## Calculated density and elastic constant C11 of elemental crystals

The following table gives the density and elastic constant C11 of 15 elemental crystals, as calculated with PET-OMat-S in UPET 0.3.1.

```
crystal	density (g/cm³)	C11 (GPa)
K (fcc)	0.88	3
K (bcc)	0.89	5
Ca (fcc)	1.58	22
Gd (hcp)	7.99	59
Mg (hcp)	1.78	60
In (Pm-3m)	6.29	73
Mn (fcc)	8.16	96
Ge (fcc)	6.24	98
Hf (fcc)	13.23	116
Si (Ia-3)	2.53	155
Hf (hcp)	13.23	181
Nb (bcc)	8.43	220
Ni (fcc)	9.05	284
Rh (Fd-3m)	11.37	293
Ir (fcc)	21.99	558
```

The elastic constant C11 was highest for Ir, at 558 GPa, and lowest for K (fcc), at 3 GPa. In most cases, a higher density was accompanied by a higher elastic constant C11. This did not hold for Gd and Si. The density of Gd, 7.99 g/cm³, exceeded that of Si, 2.53 g/cm³, but the elastic constant C11 of Gd was lower, at 59 GPa against 155 GPa.